The table lists the density and mean nearest-neighbour distance of 14 crystals of space group P4/mmm, calculated with LDA in VASP 6.6.1.

| crystal | density (g/cm³) | mean nearest-neighbour distance (Å) |
|---|---|---|
| TaCo2Ag | 13.198 | 2.57 |
| CuRu7 | 12.094 | 2.56 |
| MnRh | 11.073 | 2.55 |
| HfGa3Ni12 | 10.316 | 2.46 |
| HfTiPb2O6 | 9.629 | 2.12 |
| AlNi2Ge | 7.747 | 2.47 |
| TiAl2BiO6 | 6.968 | 1.95 |
| TiNbC2 | 6.621 | 2.17 |
| Ca2TaSnO6 | 6.244 | 2.15 |
| BaMnSO2 | 6.051 | 2.20 |
| ZrVB2 | 5.801 | 2.26 |
| Al2Cu | 4.207 | 2.47 |
| RbKPb2Cl6 | 3.727 | 2.98 |
| KNaH2 | 1.554 | 2.58 |

The largest mean nearest-neighbour distance belongs to RbKPb2Cl6 (2.98 Å). The smallest belongs to TiAl2BiO6 (1.95 Å). For these crystals, the mean nearest-neighbour distance and the density appear unrelated. Although the mean nearest-neighbour distance of CuRu7 (2.56 Å) is close to that of KNaH2 (2.58 Å), their density differs clearly: 12.094 g/cm³ against 1.554 g/cm³.